The band gap and mean nearest-neighbour distance of crystals of space group R-3

For this part of the work we calculated the band gap and mean nearest-neighbour distance of 13 crystals of space group R-3, using PBEsol as implemented in GPAW 26.7.0, and the results are collected in the table below.

```
crystal    band gap (eV)  mean nearest-neighbour distance (Å)
La3Ni2              0.00                                2.795
Pd2PtTe6            0.00                                2.689
Cr2Se3              0.00                                2.484
Ir3Se8              0.00                                2.469
Zr3CN               0.00                                2.264
La4Ti3O12           2.96                                2.017
TiSn3O8             2.02                                2.015
ZnWF6               0.00                                1.972
TiSnO3              1.02                                1.964
MgTiO3              3.64                                1.904
MgGeH6              0.26                                1.719
CdPtH6              0.75                                1.690
CaMgC2O6            5.07                                1.478
```

Looking across the table, the band gap and the mean nearest-neighbour distance mostly move in opposite directions, so that a larger band gap usually comes with a smaller mean nearest-neighbour distance. Against this trend, La4Ti3O12 combines a larger band gap than MgGeH6 (2.96 eV versus 0.26 eV) with a mean nearest-neighbour distance that is larger (2.017 Å versus 1.719 Å). On average, the band gap is 2.94 eV among the 5 crystals that contain oxygen, compared with 0.13 eV among the rest of the table.

As is usual for PBEsol, the calculated band gaps are expected to be smaller than those found by measurement.